Calculated net spin moments per atom of crystals with the cubic perovskite structure

Listed below are 10 crystals with the cubic perovskite structure with their net spin moments per atom, as obtained from HSE06 calculations in VASP. Lattice parameters and atomic positions come from an earlier relaxation with r2SCAN. Mean atomic mass: obtained from the formula, not computed.

```
crystal  net moment per atom (μB)  mean atomic mass (u)
CrPbO3                        0.4                  61.4
BaFeO3                        0.8                  48.2
SrRuO3                        0.4                  47.3
LaCrO3                        0.6                  47.8
KNiF3                         0.0                  31.0
BaVO3                         0.2                  47.3
VAlO3                         0.4                  25.2
BaCrO3                        0.4                  47.5
LaMnO3                        0.8                  48.4
LaFeO3                        1.0                  48.6
```

- Where the mean atomic mass is higher, the net spin moment per atom is mostly larger as well.
- An exception is CrPbO3: its mean atomic mass is higher than that of BaFeO3 (61.4 u against 48.2 u), but its net spin moment per atom is smaller (0.4 μB against 0.8 μB).
- Mean net spin moment per atom: 0.8 μB for the 3 crystals that contain lanthanum, 0.4 μB for the rest.